Formation energy and mean nearest-neighbour distance across a set of crystals that contain arsenic

Using VASP 6.6.1 with rev-vdW-DF2, the formation energy and mean nearest-neighbour distance were calculated for 9 crystals that contain arsenic, and the results are collected in the table below.

```
crystal,formation energy (eV/atom),mean nearest-neighbour distance (Å)
As2Te2S (Cm),-0.02,2.566
MgSiAsP (R3m),-0.13,2.365
TlAuAsCl (P3m1),-0.14,2.680
GaAsTeSe2 (Cm),-0.22,2.657
AlBAsN (Cm),-0.35,1.788
AlAsPN (P3m1),-0.42,2.103
Ca3As4P2Cl4 (P3m1),-0.81,2.500
As3H5O10 (P-1),-1.15,1.324
WSiAs2O8 (Pm),-1.82,1.740
```

The highest formation energy is found for As2Te2S and the lowest for WSiAs2O8, with values of -0.02 eV/atom and -1.82 eV/atom. Crystals with a larger mean nearest-neighbour distance mostly have a higher formation energy as well, although this is a tendency and not a strict rule. TlAuAsCl departs from this tendency: its mean nearest-neighbour distance is larger than that of As2Te2S (2.680 Å against 2.566 Å), yet its formation energy is lower (-0.14 eV/atom against -0.02 eV/atom). GaAsTeSe2 and MgSiAsP also go against the tendency. Although GaAsTeSe2 has a larger mean nearest-neighbour distance than MgSiAsP, at 2.657 Å versus 2.365 Å, the formation energy of GaAsTeSe2 is lower, with -0.22 eV/atom against -0.13 eV/atom for MgSiAsP.